Crystals with the rock-salt structure: formation energy and band gap

For 9 crystals with the rock-salt structure, the formation energy and band gap were calculated with PW91, using GPAW. The results are collected in the table that follows.

```
crystal  formation energy (eV/atom)  band gap (eV)
NiSb                        -0.0048           0.00
ZnSe                        -0.4191           0.00
PbSe                        -0.5739           0.37
PbS                         -0.5664           0.42
PbTe                        -0.4095           0.77
BaTe                        -1.8220           1.60
BaSe                        -2.0917           1.96
BaS                         -2.1479           2.16
MgO                         -2.7607           4.56
```

Replacing one element by its heavier neighbours in the same group does not move the band gap in a single direction: PbS 0.42 eV, PbSe 0.37 eV, PbTe 0.77 eV. The table points to an inverse tendency: the band gap mostly declines as the formation energy grows. The tendency does not hold everywhere. For PbTe, the formation energy is -0.4095 eV/atom, above the -0.5739 eV/atom of PbSe, but the band gap of PbTe, 0.77 eV, is larger than that of PbSe, 0.37 eV.